### Calculated ionisation energy, band gap and electron affinity of films with (11-20) faces

The ionisation energy, band gap and electron affinity given here for 13 films with (11-20) faces are results of rVV10 calculations run in VASP 6.6.1. The crystal structures had been relaxed beforehand with a different method, PBEsol.

```
crystal           crystal structure                    film  ionisation energy (eV)  band gap (eV)  electron affinity (eV)
LiTaO3(11-20)                   R3c                   7.7 Å                    7.14          3.103                     4.0
RbLaS2(11-20)                  R-3m                   8.5 Å                    4.46          2.472                     2.0
BaPbS2(11-20)                  R-3m                   8.7 Å                    4.09          1.869                     2.2
Zn3Hg2S5(11-20)                 R3m                   7.8 Å                    5.95          1.436                     4.5
CuCl(11-20)                wurtzite                   7.5 Å                    5.43          1.345                     4.1
MgS2(11-20)                    R-3m                   7.9 Å                    5.34          1.191                     4.1
In2SbP(11-20)                     –  9 Å, Sb at the surface                    4.92          0.832                     4.1
GaAuTeSe(11-20)                 R3m                   8.6 Å                    5.19          0.805                     4.4
In4BiSbP2(11-20)                  –  9 Å, Bi at the surface                    4.69          0.767                     3.9
Li2SnN2(11-20)                P-3m1                   9.8 Å                    4.56          0.765                     3.8
ZnPbPN(11-20)                  P3m1                   3.8 Å                    5.48          0.494                     5.0
YAlInN3(11-20)                 P3m1                   9.7 Å                    3.97          0.471                     3.5
In2CS(11-20)                   P3m1                   7.6 Å                    5.10          0.438                     4.7
```

The values of electron affinity span from 5.0 eV for ZnPbPN(11-20) down to 2.0 eV for RbLaS2(11-20). Most crystals with a larger electron affinity also show a higher ionisation energy. Compared with LiTaO3(11-20), In2CS(11-20) goes against the tendency. Its electron affinity is larger (4.7 eV against 4.0 eV), but its ionisation energy is lower (5.10 eV against 7.14 eV).